Here we look at 19 crystals of three elements. Their densities were calculated with SevenNet-l3i5 in SevenNet 0.13.0 and are given in the table. Unlike the other columns, the mean atomic mass is not calculated here but taken from the formula.

| crystal | mean atomic mass (u) | density (g/cm³) |
|---|---|---|
| TiMoN2 (Pmm2) | 42.96 | 6.987 |
| WSnO5 (Amm2) | 54.65 | 6.218 |
| La2NiO4 (Cmce) | 57.22 | 6.819 |
| CaBrCl (Cmmm) | 51.81 | 2.699 |
| MgCuP (Pnma) | 39.61 | 4.412 |
| B3BiAs2 (P3m1) | 65.21 | 6.734 |
| LuVO3 (Imma) | 54.78 | 7.865 |
| Sc3InO6 (Cm) | 34.57 | 4.508 |
| Al2Ga3P5 (R3m) | 41.80 | 3.339 |
| Mg3BeO4 (P3m1) | 18.24 | 2.756 |
| Li2MgIn (Heusler) | 38.25 | 3.362 |
| InCuO2 (P4mm) | 52.59 | 6.303 |
| SrMgO2 (Pnma) | 35.98 | 4.368 |
| PrGa3Pt (I-4m2) | 109.03 | 9.239 |
| GeSb2Te4 (R-3m) | 118.08 | 6.401 |
| CaLi4N2 (I4_1/amd) | 13.69 | 1.746 |
| Sc2Ge2O7 (C2/m) | 31.56 | 4.075 |
| CaNi2Si2 (I4/mmm) | 42.73 | 4.618 |
| Si6GeC (Pm) | 31.64 | 2.905 |

Of the crystals in the table, PrGa3Pt has the highest density, at 9.239 g/cm³, and CaLi4N2 has the lowest density, at 1.746 g/cm³. The mean atomic mass and the density mostly rise together here. CaBrCl and Sc3InO6 go against this. Although CaBrCl has the higher mean atomic mass of the two, 51.81 u against 34.57 u, its density is lower, 2.699 g/cm³ against 4.508 g/cm³. The comparison between CaBrCl and Sc3InO6 is settled by volume. With 31.883 Å³ per atom against 12.735 Å³, the atoms of CaBrCl are spread out enough that, despite their greater mass, its density ends up lower, since density is the mean atomic mass divided by the volume per atom. Compare CaBrCl and InCuO2. Their mean atomic masses are close, at 51.81 u and 52.59 u, while the density is 2.699 g/cm³ for CaBrCl and 6.303 g/cm³ for InCuO2.